In this example, VASP 6.6.1 and PBE+U were used to calculate the band gap on the k-point mesh, maximum atomic spin moment and formation energy for 9 crystals that contain oxygen, and the results are collected in the table below. A gap below 0.1 eV counts as zero.

| crystal | structure | gap on the k-point mesh (eV) | max. spin moment of an atom (μB) | formation energy (eV/atom) |
|---|---|---|---|---|
| BaSrGd4O8 | Pmc2_1 | 3.37 | 6.8 | -3.617 |
| LaV2BiO8 | I-4m2 | 3.27 | 0.0 | -2.688 |
| CrBO3 | R-3c | 2.52 | 3.0 | -2.617 |
| SrMn3Cr4O12 | Im-3 | 0.00 | 4.0 | -2.304 |
| RbVMo2O8 | C2/m | 1.91 | 1.8 | -2.270 |
| Li4TaFe3O8 | P2 | 2.13 | 4.3 | -2.267 |
| SrMnSn2O7 | Ama2 | 0.93 | 3.2 | -2.101 |
| Rb2FeAs2O7 | Cc | 2.50 | 3.7 | -1.897 |
| V2SO6 | P4_2/mnm | 0.00 | 1.1 | -1.805 |

The highest formation energy belongs to V2SO6, at -1.805 eV/atom. At the other end sits BaSrGd4O8, whose formation energy of -3.617 eV/atom is the lowest in the table. Next, compare band gap on the k-point mesh and formation energy. In this table, a larger band gap on the k-point mesh usually goes along with a lower formation energy. Not every pair follows it. Compare Rb2FeAs2O7 and SrMn3Cr4O12: the band gap on the k-point mesh of Rb2FeAs2O7 is 2.50 eV, that of SrMn3Cr4O12 is 0.00 eV, but for the formation energy we find -1.897 eV/atom for Rb2FeAs2O7 and -2.304 eV/atom for SrMn3Cr4O12, so the formation energy of Rb2FeAs2O7 is higher.